## A table of films with (110) faces: surface energy, mean nearest-neighbour distance and work function

What follows is a set of 10 films with (110) faces, with the surface energy, mean nearest-neighbour distance and work function of each worked out by calculation with LDA in Quantum ESPRESSO.

```
crystal        crystal structure    film  surface energy (J/m²)  mean nearest-neighbour distance (Å)  work function (eV)
ZrTi4N5(110)              I4/mmm   6.4 Å                   1.58                               2.0366                 3.0
Mo(110)                      bcc   6.6 Å                   3.37                               2.6288                 5.0
WMo4(110)                   I4/m   9.9 Å                   3.60                               2.6052                 4.2
TiRu(110)              CsCl type  12.8 Å                   3.00                               2.5667                 4.7
TiMnCo2(110)             Heusler   8.0 Å                   2.59                               2.3808                 4.8
MnCo2Si(110)             Heusler   7.8 Å                   2.58                               2.3233                 5.1
NbP(110)                  I4_1md   7.0 Å                   2.65                               2.4357                 4.2
SrMgScCd(110)               P4mm   7.8 Å                   0.82                               3.0065                 3.3
CuPt(110)                   P4mm   7.7 Å                   2.32                               2.5109                 5.6
MoB(110)                I4_1/amd   6.5 Å                   3.17                               1.9849                 5.0
```

In this table, the work function does not rise or fall in any consistent way with the surface energy. The work function spans the range from 3.0 eV for ZrTi4N5(110) to 5.6 eV for CuPt(110).